### Density and mean nearest-neighbour distance calculated for crystals that contain silicon

Calculations with PBEsol in GPAW 26.7.0 give the density and mean nearest-neighbour distance of the 7 crystals that contain silicon listed in the table below. Unlike the other columns, the mean atomic mass is not calculated but follows from the formula alone.

```
crystal      structure  density (g/cm³)  mean atomic mass (u)  mean nearest-neighbour distance (Å)
W2SiGe3             Cm            9.384                   102                               2.4684
Si2Ge3Pb2C          Pm            6.435                    88                               2.2477
Co3Pd2MoSi3       Amm2            8.523                    63                               2.3333
Si4Ge5Sn          Imm2            4.355                    59                               2.4220
HfTiSi4           Amm2            6.246                    56                               2.5234
Mg3SiTe          Pm-3m            3.043                    46                               2.7053
Ca3SiSe           P3m1            2.716                    45                               2.9491
```

The mean atomic mass tends to follow the density. Crystals whose density is higher mostly show a higher mean atomic mass, though not in every case. Co3Pd2MoSi3 is an exception: its density is higher than that of Si2Ge3Pb2C (8.523 g/cm³ against 6.435 g/cm³), yet its mean atomic mass is lower, 63 u against 88 u. The lower density of Si2Ge3Pb2C compared with Co3Pd2MoSi3 comes from the space its atoms occupy. The volume per atom is 22.6 Å³ for Si2Ge3Pb2C and 12.3 Å³ for Co3Pd2MoSi3, and this outweighs the heavier atoms of Si2Ge3Pb2C, since density is mean atomic mass over volume per atom. The density spans a range from 2.716 g/cm³ for Ca3SiSe up to 9.384 g/cm³ for W2SiGe3.